For 18 films that contain arsenic I ran PBE+D3(BJ) calculations in CP2K. The table shows the resulting minimum direct gap and ionisation energy. I took the crystal structures from an earlier relaxation with PBEsol and did not relax them again.

```
crystal            crystal structure    film  minimum direct gap (eV)  ionisation energy (eV)
AlGaInAs3(11-20)                P3m1   6.2 Å                    0.611                     5.0
AlGa4AsP4(100)                  Imm2   3.9 Å                    1.780                     5.6
Mg2As2O7(110)                   C2/m  15.3 Å                    3.154                     7.6
In5As2P3(100)                  I-4m2   6.3 Å                    0.989                     5.1
BAs(110)                 zinc blende  21.9 Å                    1.513                     5.0
Ga3Sb2As(100)                  I-4m2   8.4 Å                    0.442                     4.5
In5Sb2As3(11-20)                 R3m   6.6 Å                    0.575                     4.8
Al3AsP2(11-20)                  P3m1   3.9 Å                    2.276                     5.9
Mg2AsI(11-20)                    R3m   8.8 Å                    1.529                     5.2
Ga2InAs2P(11-20)                P3m1   8.1 Å                    1.311                     5.0
LaZnAgAs2(11-20)                P3m1   4.3 Å                    1.072                     3.9
Ga4InSbAs4(11-20)                R3m   6.2 Å                    0.424                     4.7
Ga3In2As4P(100)                I-4m2   6.1 Å                    0.807                     4.9
Al4SbAsP2(11-20)                 R3m   8.0 Å                    1.196                     5.2
In2SbAs(11-20)                  P3m1   4.4 Å                    1.546                     5.1
GaIn2As3(11-20)                 P3m1   4.2 Å                    1.780                     5.0
Sr3As4(010)                     Fdd2   4.4 Å                    1.163                     3.4
Ga3AsP2(010)                      Cm  11.7 Å                    1.591                     5.2
```

Mg2As2O7(110) has the highest ionisation energy in the table at 7.6 eV, and Sr3As4(010) has the lowest ionisation energy at 3.4 eV. The minimum direct gap and the ionisation energy follow each other fairly well: a larger minimum direct gap mostly means a higher ionisation energy, with some exceptions. One case that doesn't fit is GaIn2As3(11-20) compared with Al4SbAsP2(11-20). The minimum direct gap of GaIn2As3(11-20) is 1.780 eV and that of Al4SbAsP2(11-20) is 1.196 eV, but the ionisation energy of GaIn2As3(11-20) (5.0 eV) is lower than the 5.2 eV of Al4SbAsP2(11-20). Sr3As4(010) and AlGaInAs3(11-20) break the trend as well. Sr3As4(010) has the larger minimum direct gap of the two (1.163 eV vs. 0.611 eV), but its ionisation energy of 3.4 eV is lower than the 5.0 eV I get for AlGaInAs3(11-20).